## Minimum optical phonon frequency, formation energy, mean nearest-neighbour distance and density across a set of crystals of space group Pmm2 that contain tungsten

In this section we turn to 20 crystals of space group Pmm2 that contain tungsten, whose minimum optical phonon frequency, formation energy, mean nearest-neighbour distance and density were calculated with SevenNet-l3i5 using SevenNet 0.13.0 and are set out in the table below.

```
crystal	min. optical phonon at Γ (cm⁻¹)	formation energy (eV/atom)	mean nearest-neighbour distance (Å)	density (g/cm³)
AgIrW2	62.34	0.295	2.7637	17.5
RuWCN	-319.51	0.268	2.1426	12.6
CuPtW2	31.21	0.048	2.6780	17.5
CuIrW2	49.98	0.044	2.7300	17.6
CoPtW2	28.07	-0.074	2.6943	17.7
PtRuW2	35.12	-0.163	2.7527	18.0
WMoN2	39.50	-0.225	2.1947	12.3
Ti2NbCo8W	11.08	-0.261	2.4675	9.5
TiTaW2Si4	66.34	-0.295	2.5863	9.8
PtIrW2	44.97	-0.299	2.7643	20.4
HfTiW2Si4	43.12	-0.308	2.5892	9.3
TiNbW2Si4	69.93	-0.315	2.5831	8.6
ZrTiW2Si4	56.54	-0.316	2.5940	8.1
Ti2WMoSi4	71.94	-0.388	2.5691	6.8
Ti2VWSi4	82.20	-0.413	2.5659	6.3
Ti2TaWSi4	66.49	-0.413	2.6076	7.8
HfTi2WSi4	81.88	-0.433	2.5983	7.5
TaWCN	80.77	-0.506	2.2068	15.2
VWCN	143.31	-0.551	2.1345	11.2
VWN2	129.28	-0.639	2.1228	11.3
```

The highest minimum optical phonon frequency in the table belongs to VWCN and the lowest to RuWCN, the two values being 143.31 cm⁻¹ and -319.51 cm⁻¹. The minimum optical phonon frequency and the formation energy tend to run in opposite directions: where the minimum optical phonon frequency is higher, the formation energy is mostly lower.

The tendency does not hold everywhere. Compared with Ti2NbCo8W, AgIrW2 has the higher minimum optical phonon frequency (62.34 cm⁻¹ against 11.08 cm⁻¹) but a formation energy that is higher, 0.295 eV/atom against -0.261 eV/atom. Among the 3 crystals that contain carbon, the minimum optical phonon frequency is -31.81 cm⁻¹ on average, while the remaining crystals give a mean of 57.06 cm⁻¹. Following common practice, the table reports imaginary phonon frequencies as negative values, and each of these indicates that the structure, as given, is not stable. These results do not establish that each crystal can be made, since calculations of this kind cannot show that. Some of the crystals exist only on paper.